For 18 films with (001) faces that contain cobalt, I computed the surface energy, net spin moment per atom and mean nearest-neighbour distance with VASP at the PBEsol level, and the results are collected in the following table.

\begin{tabular}{lrrrrr}
\hline
crystal & crystal structure & film & surface energy (J/m²) & net moment per atom (μB) & mean nearest-neighbour distance (Å) \\
\hline
CoS2(001) & Pa-3 & 5.4 Å & 0.635 & 0.33 & 2.1710 \\
FeCo2Se4(001) & C2/m & 5.3 Å & 1.000 & 0.54 & 2.2341 \\
CoCu5(001) & P2/m & 6.2 Å & 1.694 & 0.23 & 2.4732 \\
CoCu2(001) & I4/mmm & 5.5 Å & 1.841 & 0.54 & 2.4518 \\
Al2CoPt(001) & P2\_1 & 4.7 Å & 1.966 & 0.21 & 2.4019 \\
CoRuSi2(001) & P2\_1 & 9.2 Å & 2.102 & 0.00 & 2.3253 \\
CoRuSiGe(001) & P2\_1 & 9.4 Å & 2.126 & 0.21 & 2.3390 \\
Ta2CoO6(001) & P4\_2/mnm & 18.0 Å & 2.292 & 0.33 & 1.9352 \\
Co3Pd2(001) & C2/m & 12.3 Å & 2.299 & 1.23 & 2.4592 \\
FeCo3(001) & P2/m & 8.1 Å & 2.547 & 1.88 & 2.4284 \\
Co5Ni(001) & P2/m & 18.0 Å & 2.580 & 1.47 & 2.4159 \\
Co2Pd(001) & Immm & 15.8 Å & 2.767 & 1.31 & 2.4735 \\
Fe2Co(001) & Fmmm & 11.9 Å & 2.832 & 2.30 & 2.3946 \\
FeCo(001) & Cmme & 7.9 Å & 2.874 & 2.18 & 2.3690 \\
Co(001) & fcc & 8.8 Å & 2.927 & 1.69 & 2.4147 \\
Fe3Co2(001) & I4/mmm & 21.1 Å & 2.948 & 2.32 & 2.4127 \\
Co2Cu3(001) & Immm & 6.3 Å & 3.247 & 0.74 & 2.4256 \\
CoIr(001) & C2/m & 4.3 Å & 3.281 & 1.19 & 2.4335 \\
\hline
\end{tabular}

The net spin moment per atom is largest for Fe3Co2(001) and smallest for CoRuSi2(001), with values of 2.32 μB and 0.00 μB. Crystals with a larger net spin moment per atom mostly have a higher surface energy as well. The tendency does not hold for FeCo3(001) and Co2Cu3(001). The net spin moment per atom is 1.88 μB for FeCo3(001) and 0.74 μB for Co2Cu3(001), so it is larger for FeCo3(001), whereas the surface energy of FeCo3(001) (2.547 J/m²) is lower than that of Co2Cu3(001) (3.247 J/m²). Averaged over the 5 crystals that contain iron, the net spin moment per atom is 1.84 μB. For the rest of the table, the mean is 0.73 μB.